# Crystals of space group Fmmm: lattice parameter c and mean nearest-neighbour distance

For 7 crystals of space group Fmmm, the lattice parameter c and mean nearest-neighbour distance were calculated with optB86b-vdW using VASP 6.6.1. The results are given in the table.

| crystal | c (Å) | mean nearest-neighbour distance (Å) |
|---|---|---|
| Mn2Co | 12.0624 | 2.3824 |
| Fe2Co | 11.9566 | 2.4282 |
| CoRu2 | 13.0700 | 2.5283 |
| CoW2 | 11.8719 | 2.5486 |
| VW2Si6 | 13.5592 | 2.5863 |
| Ta2VSi6 | 13.7312 | 2.6217 |
| Al2Ge3 | 14.7438 | 2.8465 |

With 2.8465 Å, the mean nearest-neighbour distance of Al2Ge3 is the largest in the set. With 2.3824 Å, that of Mn2Co is the smallest. Crystals with a larger lattice parameter c tend to have a larger mean nearest-neighbour distance, although not without exception. Compared with CoW2, Mn2Co has a larger lattice parameter c (12.0624 Å against 11.8719 Å) and nevertheless a smaller mean nearest-neighbour distance (2.3824 Å against 2.5486 Å).